Using Quantum ESPRESSO with PBEsol, we computed the density and minimum direct gap of 9 crystals of space group Imm2. The table summarizes the results.

```
crystal,density (g/cm³),minimum direct gap (eV)
Cd2HgSeS2,6.03,0.171
AlGa2Sb3,5.12,0.449
Al2In3Sb5,5.20,0.310
AlGa2P2N,4.05,0.356
Cd4HgTe5,6.21,0.289
Sc2Al2GaP5,2.77,1.067
Ga5P4N,4.47,0.280
Si5Ge,2.89,0.923
Al2InSbAs2,4.62,0.575
```

In this set, the density is highest for Cd4HgTe5 (6.21 g/cm³) and lowest for Sc2Al2GaP5 (2.77 g/cm³). As the density rises, the minimum direct gap mostly drops, though not in every case. Compare AlGa2Sb3 and Ga5P4N: AlGa2Sb3 has the higher density, 5.12 g/cm³ against 4.47 g/cm³, yet its minimum direct gap of 0.449 eV is larger than the 0.280 eV found for Ga5P4N. Taken as a group, the 3 crystals that contain phosphorus have a mean density of 3.76 g/cm³, while the others have one of 5.01 g/cm³.